For 16 crystals that contain tungsten, the shear modulus, volume per atom and bulk modulus were calculated with PET-MAD-S 1.6+D3(BJ), using UPET. The table collects the results.

| crystal | shear modulus (GPa) | volume per atom (Å³) | bulk modulus (GPa) |
|---|---|---|---|
| W2MoSiGe5 (C2) | 130 | 14.41 | 183 |
| GaCuW2O8 (P2) | 51 | 10.61 | 163 |
| W3MoS2O6 (Cm) | 53 | 13.28 | 114 |
| Ba3WO6 (R-3) | 26 | 18.23 | 94 |
| WO2 (P6_3/mmc) | 60 | 11.77 | 90 |
| WS2 (P6_3/mmc) | 46 | 17.96 | 71 |
| WMoSe2S2 (P-6m2) | 44 | 19.15 | 60 |
| W4TeS7 (Cm) | 34 | 19.06 | 53 |
| WMoTeS3 (Cm) | 33 | 19.67 | 53 |
| W3MoSe2S6 (Imm2) | 31 | 18.63 | 53 |
| WMoSe3S (Pm) | 35 | 20.12 | 48 |
| W2SnSe2S4 (Cm) | 31 | 20.64 | 48 |
| W2TeSe3 (P-6m2) | 29 | 21.85 | 45 |
| WMoSe3S (Pmn2_1) | 33 | 20.08 | 43 |
| W2TeSe3 (P2_1/m) | 28 | 22.03 | 42 |
| WMoTe4 (P-6m2) | 21 | 25.72 | 35 |

In general, the volume per atom is smaller where the bulk modulus is higher, though not in every case. W2MoSiGe5 and WO2 go against the tendency. With 183 GPa against 90 GPa, the bulk modulus of W2MoSiGe5 is higher, while its volume per atom, 14.41 Å³, is larger than that of WO2, 11.77 Å³. A mean volume per atom of 13.47 Å³ holds for the 4 crystals that contain oxygen, against 19.94 Å³ for the rest. A calculated result does not mean that the crystal can be made. Some of these crystals are so far only on paper.